## Calculated density and mean nearest-neighbour distance: crystals of two elements

The table below collects the density and mean nearest-neighbour distance for 10 crystals of two elements, computed with PET-OMAD-S in UPET 0.3.1. Mean atomic mass is different: there is no calculation behind it, just the chemical formula.

| crystal | structure | density (g/cm³) | mean atomic mass (u) | mean nearest-neighbour distance (Å) |
|---|---|---|---|---|
| W3O | P-31c | 17.62 | 141.88 | 2.190 |
| ReB | Cmcm | 16.41 | 98.51 | 2.054 |
| Hf3Ta2 | P3m1 | 14.90 | 179.47 | 3.007 |
| PtSi | I-4m2 | 12.10 | 111.58 | 2.470 |
| Cu2Rh | P-3m1 | 10.40 | 76.67 | 2.535 |
| NbCr2 | cubic Laves | 8.06 | 65.63 | 2.570 |
| VSe | WC type | 7.27 | 64.96 | 2.479 |
| AlSn | WC type | 4.97 | 72.85 | 2.900 |
| ZrAl2 | P6_3/mmc | 4.64 | 48.40 | 2.752 |
| Si5C | C2/m | 2.51 | 25.41 | 2.108 |

Most of the time, the crystal with the higher mean atomic mass is also the one with the higher density. Not every pair fits. With 179.47 u, Hf3Ta2 has a higher mean atomic mass than W3O (141.88 u), and still its density of 14.90 g/cm³ is lower than that of W3O, 17.62 g/cm³. Look at the volumes per atom, 19.997 Å³ for Hf3Ta2 and 13.371 Å³ for W3O. Density is mean atomic mass over that volume, so the extra room in Hf3Ta2 outweighs its heavier atoms and makes it the less dense crystal. Of all the crystals here, W3O gives the highest density, 17.62 g/cm³, and Si5C the lowest density, 2.51 g/cm³.